### Volume per atom and density for a set of crystals of two elements

The values below are calculated, not measured. They give the volume per atom and density of 13 crystals of two elements, from optB88-vdW runs in VASP. The calculations do not give the mean atomic mass. We obtain it from the formula.

| crystal | structure | volume per atom (Å³) | mean atomic mass (u) | density (g/cm³) |
|---|---|---|---|---|
| Al2O3 | R-3 | 9.1 | 20.4 | 3.7 |
| ScF3 | ReO3 type | 16.6 | 25.5 | 2.5 |
| AlP | CsCl type | 15.6 | 29.0 | 3.1 |
| TiO | WC type | 9.7 | 31.9 | 5.5 |
| TiSi2 | Fddd | 14.3 | 34.7 | 4.0 |
| BAs | zinc blende | 14.0 | 42.9 | 5.1 |
| TaF3 | ReO3 type | 17.4 | 59.5 | 5.7 |
| SnO | P4/nmm | 18.3 | 67.4 | 6.1 |
| CdS | wurtzite | 25.9 | 72.2 | 4.6 |
| FeI2 | CdI2 type | 31.2 | 103.2 | 5.5 |
| PbS | rock salt | 26.9 | 119.6 | 7.4 |
| ZnAu | CsCl type | 16.2 | 131.2 | 13.4 |
| NbIr | P4/mmm | 16.1 | 142.6 | 14.7 |

The density is highest for NbIr (14.7 g/cm³) and lowest for ScF3 (2.5 g/cm³). The density and the mean atomic mass tend to rise together. A higher density usually comes with a higher mean atomic mass. Compare TiO and CdS: density 5.5 g/cm³ and 4.6 g/cm³, mean atomic mass 31.9 u and 72.2 u. Here the crystal with the higher density has the lower mean atomic mass, against the trend. Why is CdS less dense than TiO when its atoms are heavier? Each atom takes up more room, 25.9 Å³ against 9.7 Å³. Density is mean atomic mass over volume per atom. The larger volume wins.